The table below lists the mean nearest-neighbour distance and band gap of 14 single layers, all calculated with PBE in CP2K.

| crystal | mean nearest-neighbour distance (Å) | band gap (eV) |
|---|---|---|
| WSO6 | 1.653 | 0.000 |
| ReWS4 | 2.399 | 0.000 |
| VW2SeS5 | 2.403 | 0.000 |
| ReMo3S8 | 2.406 | 0.000 |
| TaWS4 | 2.430 | 0.000 |
| ReWMoSe3S3 | 2.431 | 0.000 |
| NbW3Se2S6 | 2.446 | 0.000 |
| Ta2Pt2TeSeS6 | 2.447 | 0.000 |
| Nb3MoSe2S6 | 2.479 | 0.000 |
| W2MoTeSe3S2 | 2.507 | 1.471 |
| WMoTe2S2 | 2.542 | 0.928 |
| V2TeSe3 | 2.548 | 0.198 |
| ScSbS3 | 2.619 | 1.481 |
| Mo3Te5Se | 2.669 | 1.090 |

The mean nearest-neighbour distance spans from 1.653 Å for WSO6 up to 2.669 Å for Mo3Te5Se. On the whole, mean nearest-neighbour distance and band gap rise together here: a larger mean nearest-neighbour distance usually comes with a larger band gap. The trend does not hold for V2TeSe3 and W2MoTeSe3S2. V2TeSe3 has a larger mean nearest-neighbour distance than W2MoTeSe3S2 (2.548 Å and 2.507 Å). Its band gap of 0.198 eV is still smaller than the 1.471 eV of W2MoTeSe3S2. Similar mean nearest-neighbour distance does not guarantee similar band gap: Nb3MoSe2S6 has 2.479 Å and 0.000 eV, while W2MoTeSe3S2 has 2.507 Å and 1.471 eV.